The table lists band gap and volume per atom for 10 crystals of three elements, calculated at the r2SCANh level with VASP 6.6.1. The mean atomic mass is not a calculated result but follows from the formula.

\begin{tabular}{lrrrr}
\hline
crystal & structure & band gap (eV) & volume per atom (Å³) & mean atomic mass (u) \\
\hline
LiBS2 & I-42d & 3.4 & 14.650 & 20.5 \\
Al2PN & P3m1 & 0.5 & 14.858 & 24.7 \\
TiZnO3 & R-3 & 4.4 & 10.287 & 32.2 \\
KNbO3 & R3m & 3.5 & 12.894 & 36.0 \\
CeSnO4 & P4/mmm & 2.0 & 12.099 & 53.8 \\
Ga3As2P & I-4m2 & 1.9 & 21.746 & 65.0 \\
HfZnN2 & R-3m & 2.6 & 11.025 & 68.0 \\
LuSiO & R-3m & 1.3 & 16.300 & 73.0 \\
NbRuP & half-Heusler & 1.0 & 16.266 & 75.0 \\
Ga3SbAs2 & I-4m2 & 0.9 & 24.529 & 80.1 \\
\hline
\end{tabular}

Volume per atom and band gap tend to move in opposite directions across the table. One departure: Ga3As2P exceeds Al2PN in volume per atom (21.746 Å³ against 14.858 Å³), while its band gap of 1.9 eV is larger than the 0.5 eV of Al2PN. The volume per atom barely separates LiBS2 (14.650 Å³) from Al2PN (14.858 Å³), whereas the band gap does: 3.4 eV against 0.5 eV.